## Calculated formation energy and volume per atom of crystals of space group Cmcm that contain oxygen

The formation energy and volume per atom of 6 crystals of space group Cmcm that contain oxygen were calculated with r2SCAN in GPAW, and the results are collected in the following table. The mean atomic mass is simply obtained from the formula of each crystal, not from the calculations.

| crystal | formation energy (eV/atom) | volume per atom (Å³) | mean atomic mass (u) |
|---|---|---|---|
| VFeO4 | −2.1192 | 11.9 | 28.5 |
| MnSO4 | −1.6824 | 12.2 | 25.2 |
| TaFeO4 | −2.2956 | 13.0 | 50.1 |
| Cu2O | −0.3642 | 13.1 | 47.7 |
| MnSeO4 | −1.1487 | 13.3 | 33.0 |
| KTaO3 | −2.6547 | 19.9 | 53.6 |

Of all the crystals in the table, KTaO3 has the largest volume per atom, 19.9 Å³, and VFeO4 the smallest, 11.9 Å³. If we order the crystals by mean atomic mass, the volume per atom mostly increases along the list, so a higher mean atomic mass tends to come with a larger volume per atom. A case that runs against it is TaFeO4, whose mean atomic mass of 50.1 u exceeds the 33.0 u of MnSeO4, while its volume per atom of 13.0 Å³ is smaller than the value for MnSeO4, 13.3 Å³.